Crystals that contain nitrogen and their calculated density and density of states near the Fermi level

Listed here are 6 crystals that contain nitrogen together with their density and density of states near the Fermi level, which were computed with PBEsol+D3(BJ) using VASP. The mean atomic mass needs no calculation of the crystal and is obtained from the formula alone.

| crystal | structure | density (g/cm³) | mean atomic mass (u) | DOS within 0.2 eV of the Fermi level (states/eV per atom) |
|---|---|---|---|---|
| ZnSiN2 | P-6m2 | 4.5 | 30 | 0.26 |
| ZnGeN2 | P-6m2 | 5.6 | 42 | 0.32 |
| ZnSnN2 | P-6m2 | 6.2 | 53 | 0.24 |
| GaInSbN | Pmm2 | 6.6 | 80 | 0.28 |
| LaInN2 | P4/mmm | 7.6 | 70 | 0.32 |
| LuInN2 | P4/mmm | 10.4 | 79 | 0.02 |

The mean atomic mass and the density tend to rise together: where the mean atomic mass is higher, the density is mostly higher too. The tendency does not hold for every pair. GaInSbN has the higher mean atomic mass (80 u against 70 u for LaInN2), yet its density of 6.6 g/cm³ is lower than that of LaInN2, at 7.6 g/cm³. Although its atoms are heavier, GaInSbN is the less dense of the two because they take up more room, with a volume per atom of 20.08 Å³ against 15.32 Å³ for LaInN2. Density is the mean atomic mass divided by the volume per atom, so the larger volume accounts for the result. In the series ZnSiN2 4.5 g/cm³, ZnGeN2 5.6 g/cm³, ZnSnN2 6.2 g/cm³, each step down the group brings an increase in the density.